### Computed lattice parameter a, birefringence and formation energy of crystals of space group I-42m that contain oxygen

Listed here are 14 crystals of space group I-42m that contain oxygen with their lattice parameter a, birefringence and formation energy. These are calculated values, obtained with PBE in VASP 6.6.1, not measurements.

```
crystal    a (Å)  birefringence, extraordinary less ordinary index  formation energy (eV/atom)
Zr2HfTiO8  5.062                                             −0.17                      −3.353
ZrHf2SnO8  5.103                                             −0.11                      −2.992
ZrHf3O8    5.087                                             −0.13                      −3.491
BaSrZr2O6  5.896                                              0.02                      −3.294
K3NbO8     6.899                                             −0.01                      −1.438
Rb3NbO8    7.182                                             −0.01                      −1.429
Cs3NbO8    7.516                                             −0.01                      −1.437
Zr3TiO8    5.073                                             −0.17                      −3.329
Zr3HfO8    5.111                                             −0.15                      −3.445
HfTi3O8    4.879                                             −0.37                      −3.089
Hf3TiO8    5.034                                             −0.15                      −3.398
Na3NbO8    6.229                                              0.03                      −1.368
BaSrHf2O6  5.862                                              0.02                      −3.382
LaLuAl2O6  5.293                                              0.07                      −3.283
```

The highest birefringence in the table belongs to LaLuAl2O6 (0.07). The lowest birefringence belongs to HfTi3O8 (-0.37). The birefringence and the lattice parameter a tend to go together here. Where the birefringence is higher, the lattice parameter a is mostly larger as well. LaLuAl2O6 and Rb3NbO8 show an exception. The birefringence is higher for LaLuAl2O6 (0.07, against -0.01 for Rb3NbO8), yet the lattice parameter a of LaLuAl2O6 is smaller: 5.293 Å against 7.182 Å. Na3NbO8 and Cs3NbO8 likewise go against the tendency. Of the two, Na3NbO8 has the higher birefringence (0.03, compared with -0.01 for Cs3NbO8), and still its lattice parameter a of 6.229 Å is smaller than the 7.516 Å of Cs3NbO8.